**Calculated minimum direct gap and mean nearest-neighbour distance of crystals of space group Pmm2**

We calculated the minimum direct gap and mean nearest-neighbour distance of 11 crystals of space group Pmm2 with PBE, using CP2K, and collect the results in the table below.

| crystal | minimum direct gap (eV) | mean nearest-neighbour distance (Å) |
|---|---|---|
| BaHf2PbO6 | 3.649 | 2.2062 |
| Hf3TiO8 | 2.797 | 1.9897 |
| ScTaPb2O6 | 2.672 | 2.0635 |
| Sc2GaInN4 | 1.684 | 2.2111 |
| Al4As3P | 1.471 | 2.4356 |
| GaAl3As4 | 1.262 | 2.4875 |
| BaCaAsI | 0.945 | 3.0021 |
| HgPbSeS | 0.877 | 2.7187 |
| YSc2InN4 | 0.742 | 2.2820 |
| Al4Sb2AsP | 0.676 | 2.5149 |
| AlGaSbP | 0.338 | 2.4961 |

The mean nearest-neighbour distance ranges from 1.9897 Å for Hf3TiO8 to 3.0021 Å for BaCaAsI. A larger minimum direct gap is, for most of the crystals, accompanied by a smaller mean nearest-neighbour distance. Comparing BaCaAsI and AlGaSbP shows a deviation from this behaviour, since BaCaAsI combines a larger minimum direct gap (0.945 eV against 0.338 eV) with a mean nearest-neighbour distance that is larger (3.0021 Å against 2.4961 Å). It should be kept in mind that such calculations do not establish whether every one of these crystals can be synthesised, and several exist only on paper.